Density of states near the Fermi level and work function of films with (100) faces that contain tin

This table brings together 12 films with (100) faces that contain tin and their density of states near the Fermi level and work function. The numbers come from PBE calculations run in CP2K. The atomic positions and cell shapes were relaxed in advance, using PBEsol.

```
crystal           crystal structure                     film  DOS within 0.2 eV of the Fermi level (states/eV per atom)  work function (eV)
CuAgPdSn(100)                Pmn2_1                    4.5 Å                                                      0.549                4.41
NiPdSn2(100)                 Pmn2_1                    7.7 Å                                                      0.498                4.36
CuSnO2(100)                  P4/nmm                    3.8 Å                                                      0.214                4.41
Ni2CuSn(100)                   Ama2                    8.5 Å                                                      0.669                4.69
SiSn(100)                      Pmma          8.5 Å, H-capped                                                      0.044                3.90
Cu2AuSn(100)                   Ama2                    8.7 Å                                                      0.262                4.52
CoAg2Sn(100)                 P4/nmm                    6.1 Å                                                      0.878                4.29
NiAg2Sn(100)                 P4/nmm                    6.2 Å                                                      0.522                4.45
CoAgSn2(100)                 Pmn2_1                    7.8 Å                                                      0.732                4.01
Nb3Si3SnAs2(100)                  –  10 Å, Sn at the surface                                                      0.488                4.47
Ni3Sn(100)                     Pmmn                    4.2 Å                                                      1.494                4.74
Si2Ge2SnC(100)                 Imm2                    5.4 Å                                                      0.315                4.64
```

Looking down the work function column, the largest value belongs to Ni3Sn(100) (4.74 eV) and the smallest to SiSn(100) (3.90 eV). Sorting by work function leaves the density of states near the Fermi level scattered without a clear pattern. On average, the work function is 4.56 eV for the 4 crystals that contain nickel and 4.33 eV for the rest.